Calculated mean nearest-neighbour distance and formation energy for crystals of space group P-3m1

Below are mean nearest-neighbour distance and formation energy of 11 crystals of space group P-3m1. We calculated them with VASP 6.6.1 at the PBEsol level. The mean atomic mass follows directly from each formula. These results say nothing about whether each crystal can actually be made. Some are known only from calculations.

```
crystal,mean nearest-neighbour distance (Å),mean atomic mass (u),formation energy (eV/atom)
LaY2Cd3,3.1903,108.99,-0.3361
Pb3Se2S,3.0040,135.27,-0.5422
TiNbPb2Se6,2.6635,102.90,-0.6058
Co3Pd2,2.4832,77.93,0.0859
AlIr2Si2,2.4076,93.52,-0.6477
ZrAlWC,2.3293,78.51,-0.3919
Zr4Nb2C3N3,2.2572,52.40,-1.3176
Ce2SnO6,2.2521,54.99,-2.8384
Sr3Hf2NbO9,2.1905,57.12,-3.2789
Mg2CdN2,2.1806,37.81,-0.3284
Ca3ZrTi2O9,2.0517,30.08,-3.2203
```

LaY2Cd3 has the largest mean nearest-neighbour distance here (3.1903 Å). Ca3ZrTi2O9 has the smallest (2.0517 Å). A larger mean nearest-neighbour distance mostly goes with a higher mean atomic mass here. An example against the trend: Zr4Nb2C3N3 has a mean nearest-neighbour distance of 2.2572 Å, Sr3Hf2NbO9 one of 2.1905 Å. The mean atomic mass of Zr4Nb2C3N3 is 52.40 u, which is lower than 57.12 u for Sr3Hf2NbO9.